**Calculated ionisation energy, minimum direct gap and mean nearest-neighbour distance of films with (100) faces**

The following table contains the ionisation energy, minimum direct gap and mean nearest-neighbour distance of 8 films with (100) faces. None of the values are measured. They were obtained from calculations with PBEsol in the unnamed code.

| crystal | crystal structure | film | ionisation energy (eV) | minimum direct gap (eV) | mean nearest-neighbour distance (Å) |
|---|---|---|---|---|---|
| Ba2HfSe4(100) | I4/mmm | 7.7 Å | 4.289 | 1.0 | 2.751 |
| Cu2GeTeS2(100) | Imm2 | 3.9 Å | 4.782 | 0.3 | 2.247 |
| MgZnHgTe3(100) | Imm2 | 8.9 Å | 5.245 | 1.3 | 2.680 |
| Ag2HgSiTe4(100) | I-42m | 15.7 Å | 5.385 | 0.7 | 2.604 |
| Zn5Te2S3(100) | C2 | 8.9 Å | 5.418 | 1.3 | 2.317 |
| TeO2(100) | P4_12_12 | 9.7 Å | 5.741 | 2.8 | 1.890 |
| YTaO4(100) | P2_1 | 10.2 Å | 6.809 | 3.0 | 1.996 |
| HfTiO4(100) | C2/m | 12.1 Å | 7.243 | 3.5 | 1.893 |

In this set, HfTiO4(100) stands at the top in ionisation energy, with 7.243 eV, and Ba2HfSe4(100) at the bottom, with 4.289 eV. Crystals with a larger minimum direct gap tend to have a higher ionisation energy as well, although the relation is not strict. The comparison of Ba2HfSe4(100) with Cu2GeTeS2(100) runs against this pattern. Although Ba2HfSe4(100) has a larger minimum direct gap (1.0 eV versus 0.3 eV), its ionisation energy of 4.289 eV is lower than that of Cu2GeTeS2(100) (4.782 eV). Of the crystals listed, 3 contain oxygen. Their mean ionisation energy is 6.598 eV, while the mean for all others is 5.024 eV.